Calculated formation energy, volume per atom and density of crystals of space group C222 that contain silicon

Runs with PBE in GPAW give the formation energy, volume per atom and density of 20 crystals of space group C222 that contain silicon shown below. The atomic mass column needs no calculation. Each value derives from the formula. Some of these crystals exist only on paper. Whether each can be made lies outside what these calculations show.

```
crystal	mean atomic mass (u)	formation energy (eV/atom)	volume per atom (Å³)	density (g/cm³)
Cr2MoSi6	40.94	-0.3644	12.55	5.4
NbCr2Si6	40.60	-0.3572	12.97	5.2
NbV2Si6	40.37	-0.4835	13.55	4.9
Ta2CrSi6	64.71	-0.3749	13.92	7.7
TaMo2Si6	60.15	-0.4514	13.95	7.2
Ti2TaVSi8	46.03	-0.5052	13.99	5.5
Ti2NbVSi8	38.69	-0.5266	14.00	4.6
Ta2VSi6	64.59	-0.4587	14.16	7.6
HfTi2VSi8	45.82	-0.5032	14.39	5.3
Ti2NbSi6	39.68	-0.5580	14.40	4.6
ZrTi2MoSi8	42.30	-0.5159	14.64	4.8
Ti2Si3Ge	42.10	-0.5061	14.69	4.8
Ta2NbSi6	69.26	-0.5052	14.71	7.8
TiTa2Si4Ge2	74.15	-0.4377	15.11	8.2
HfTa2Si6	78.77	-0.4902	15.18	8.6
Hf3TaSi8	78.42	-0.4971	15.83	8.2
ZrHf2TaSi8	71.15	-0.5148	15.91	7.4
Si2SnO6	30.10	-2.2065	16.66	3.0
ZrSi2O6	27.04	-2.8715	17.53	2.6
Ti3Pt3SiGe2	100.24	-0.8771	17.63	9.4
```

Sorting by volume per atom roughly reverses the order by formation energy: the larger the volume per atom, the lower the formation energy, on the whole. Exceptions exist, among them HfTa2Si6 and Ti2NbVSi8. The volume per atom of HfTa2Si6 is larger (15.18 Å³ versus 14.00 Å³), while its formation energy is higher (-0.4902 eV/atom versus -0.5266 eV/atom). A further exception involves TiTa2Si4Ge2 and Ti2TaVSi8. Of the two, TiTa2Si4Ge2 has the larger volume per atom (15.11 Å³ versus 13.99 Å³) and yet the higher formation energy (-0.4377 eV/atom versus -0.5052 eV/atom).